### Survey of ionisation energy and band gap in films that contain nitrogen

The table below lists the ionisation energy and band gap of 6 films that contain nitrogen, all calculated with LAK in VASP 6.6.1. Structural relaxation was done in a separate step with LDA, ahead of these calculations.

| crystal | crystal structure | film | ionisation energy (eV) | band gap (eV) |
|---|---|---|---|---|
| TaNO(001) | P2_1/c | 10.1 Å | 7.18 | 2.26 |
| NaCNO(11-20) | R3m | 5.2 Å | 6.22 | 4.89 |
| Si3N4(0001) | P6_3/m | 7.2 Å | 5.94 | 2.48 |
| Al4As3N(10-10) | – | 14 Å, N at the surface | 4.92 | 1.71 |
| Sc2AlN3(001) | Cmcm | 4.3 Å | 3.61 | 1.72 |
| LuYN2(110) | P4/mmm | 7.1 Å | 3.35 | 0.89 |

NaCNO(11-20) stands out with the largest band gap in the table (4.89 eV), and LuYN2(110) has the smallest band gap (0.89 eV). Sorting the table by ionisation energy shows that the band gap mostly increases along with it, in the sense that a higher ionisation energy tends to go with a larger band gap. Compare TaNO(001) with NaCNO(11-20): the ionisation energy is higher for TaNO(001) (7.18 eV against 6.22 eV), while the band gap is smaller (2.26 eV against 4.89 eV).